## Calculated density of states near the Fermi level, outward shift of the neighbours and defect formation energy of silicon vacancies in crystals that contain silicon

We calculate the density of states near the Fermi level, outward shift of the neighbours and defect formation energy of 7 silicon vacancies in crystals that contain silicon. We use r2SCAN and run the calculations in the unnamed plane-wave code. The table below shows the results.

| crystal | crystal structure | defect | DOS within 0.4 eV of the Fermi level (states/eV per atom) | mean outward shift of neighbours (Å) | defect formation energy (eV) |
|---|---|---|---|---|---|
| BaSi2 | CdI2 type | Si vacancy, cell of 53 atoms | 0.3 | -0.167 | 0.98 |
| Co3Ni2Si10 | R-3m | Si vacancy (site 2 of 5), cell of 44 atoms | 0.2 | -0.016 | 2.14 |
| WSiGe | C2/m | Si vacancy, cell of 35 atoms | 0.3 | -0.023 | 2.25 |
| TaW2Si6 | C2/m | Si vacancy (next to 5 Si, 3 Ta and 2 W), cell of 26 atoms | 0.3 | 0.015 | 2.86 |
| Nb3WSi8 | Immm | Si vacancy (site 1 of 3), cell of 35 atoms | 0.3 | 0.039 | 2.95 |
| Si3GeSnC3 | P3m1 | Si vacancy (site 1 of 3), cell of 31 atoms | 0.2 | 0.248 | 3.95 |
| Nb2WSi3C6 | P3m1 | Si vacancy (site 1 of 3), cell of 47 atoms | 0.3 | 0.243 | 5.66 |

The outward shift of the neighbours ranges from -0.167 Å for the Si vacancy in BaSi2 to 0.248 Å for the Si vacancy in Si3GeSnC3. The outward shift of the neighbours and the defect formation energy tend to rise together. A larger outward shift of the neighbours usually goes with a higher defect formation energy. An exception is the Si vacancy in Co3Ni2Si10 against the Si vacancy in WSiGe: the Si vacancy in Co3Ni2Si10 has the larger outward shift of the neighbours of the two (-0.016 Å against -0.023 Å), yet its defect formation energy of 2.14 eV is lower than that of the Si vacancy in WSiGe (2.25 eV).

Here the defects are neutral. We give their energies for atoms exchanged with the pure elements.